### Calculated maximum zone-centre phonon frequency without LO shift, elastic constant C11 and bulk modulus for crystals that contain silicon

For 9 crystals that contain silicon, the maximum zone-centre phonon frequency without LO shift, elastic constant C11 and bulk modulus were computed at the PBE level with the unnamed code. The values are given in the table.

```
crystal            max. phonon at Γ, no LO shift (cm⁻¹)  C11 (GPa)  bulk modulus (GPa)
LaSiGe (I-4m2)                                    356.8      95.87               68.36
Si3Sn (P-4m2)                                     441.6     139.60               70.01
LaZn3Si2 (P6/mmm)                                 295.4     114.80               75.63
Si9Ge (I-4m2)                                     495.4     174.93               85.88
LuMnCoSi2 (I-4m2)                                 394.0     200.56              139.00
CoPtSi4 (R-3m)                                    364.1     233.21              161.26
ZnSiN2 (P3m1)                                     984.1     301.12              166.61
HfSi2SnO8 (I-4m2)                                 963.8     354.85              195.10
W2SiC (P4/mmm)                                    486.2     339.83              244.40
```

The maximum zone-centre phonon frequency without LO shift tended to rise with the elastic constant C11. The comparison of CoPtSi4 with Si3Sn ran counter to this: an elastic constant C11 of 233.21 GPa against 139.60 GPa came with a maximum zone-centre phonon frequency without LO shift of 364.1 cm⁻¹ against 441.6 cm⁻¹, so the maximum zone-centre phonon frequency without LO shift of CoPtSi4 was lower. The calculations placed ZnSiN2 at the top of the range in maximum zone-centre phonon frequency without LO shift, with 984.1 cm⁻¹, and LaZn3Si2 at the bottom, with 295.4 cm⁻¹.